**Crystals of space group R3m that contain oxygen: volume per atom and band gap**

For 12 crystals of space group R3m that contain oxygen, the table gives the volume per atom and band gap as calculated with vdW-DF-cx in SIESTA 5.4.2.

| crystal | volume per atom (Å³) | band gap (eV) |
|---|---|---|
| LaSbO3 | 20.682 | 3.19 |
| KBrO3 | 16.449 | 3.00 |
| ScSbO3 | 14.495 | 2.80 |
| KNO3 | 15.110 | 2.78 |
| ZrTiPb2O6 | 13.352 | 2.53 |
| BaTiO3 | 12.879 | 2.24 |
| KNbO3 | 12.940 | 1.92 |
| MgZnO2 | 12.176 | 1.76 |
| Mg2Zn5O7 | 12.035 | 1.23 |
| Ca2Zn5O7 | 13.347 | 1.19 |
| InGaZnO4 | 12.004 | 1.18 |
| InCuO2 | 13.817 | 0.00 |

In most cases, a larger volume per atom goes together with a larger band gap. The tendency does not hold for InCuO2 and BaTiO3. With 13.817 Å³ against 12.879 Å³, InCuO2 has the larger volume per atom, yet its band gap (0.00 eV) is smaller than that of BaTiO3 (2.24 eV). On average, the band gap comes to 1.34 eV for the 4 crystals that contain zinc and to 2.31 eV for the rest. Of all crystals in the table, LaSbO3 has the largest band gap (3.19 eV) and InCuO2 the smallest (0.00 eV).